## Density of states near the Fermi level and mean nearest-neighbour distance of films with (0001) faces

For this table we took 18 films with (0001) faces and ran PBEsol calculations in Quantum ESPRESSO to get their density of states near the Fermi level and mean nearest-neighbour distance.

| crystal | crystal structure | film | DOS within 0.2 eV of the Fermi level (states/eV per atom) | mean nearest-neighbour distance (Å) |
|---|---|---|---|---|
| Sc(0001) | hcp | 15.3 Å | 2.40 | 3.1292 |
| Ni(0001) | hcp | 10.0 Å | 1.97 | 2.4335 |
| Zr3Hf(0001) | P6_3/mmc | 5.1 Å | 1.63 | 2.9127 |
| FeRh(0001) | – | 9 Å, Fe at the surface | 1.61 | 2.5428 |
| Rh3Ru2(0001) | – | 11 Å, Ru at the surface | 1.52 | 2.6113 |
| Zr(0001) | hcp | 15.4 Å | 1.29 | 3.0718 |
| Ru(0001) | – | 13 Å, Ru at the surface | 0.97 | 2.5822 |
| NbW2Mo4(0001) | – | 13 Å, Nb at the surface | 0.86 | 2.6323 |
| Zr6SiCN2(0001) | – | 10 Å, Si at the surface | 0.82 | 2.2679 |
| Co(0001) | hcp | 11.9 Å | 0.81 | 2.4017 |
| CrSn2(0001) | P6_422 | 9.9 Å | 0.80 | 2.7999 |
| V3S4(0001) | P6_3/m | 6.4 Å | 0.76 | 2.2297 |
| NbSi2(0001) | P6_422 | 8.8 Å | 0.76 | 2.5621 |
| Zr3N2(0001) | R-3c | 10.4 Å | 0.75 | 2.1647 |
| TaSi2(0001) | P6_222 | 13.1 Å | 0.64 | 2.5721 |
| Pb(0001) | hcp | 17.5 Å | 0.50 | 3.4108 |
| Cu(0001) | hcp | 4.1 Å | 0.36 | 2.5057 |
| Cd(0001) | hcp | 5.6 Å | 0.32 | 2.9394 |

Of all the crystals, Pb(0001) had the largest mean nearest-neighbour distance, 3.4108 Å, and Zr3N2(0001) had the smallest mean nearest-neighbour distance, 2.1647 Å. Between density of states near the Fermi level and mean nearest-neighbour distance we found no clear relation in this table.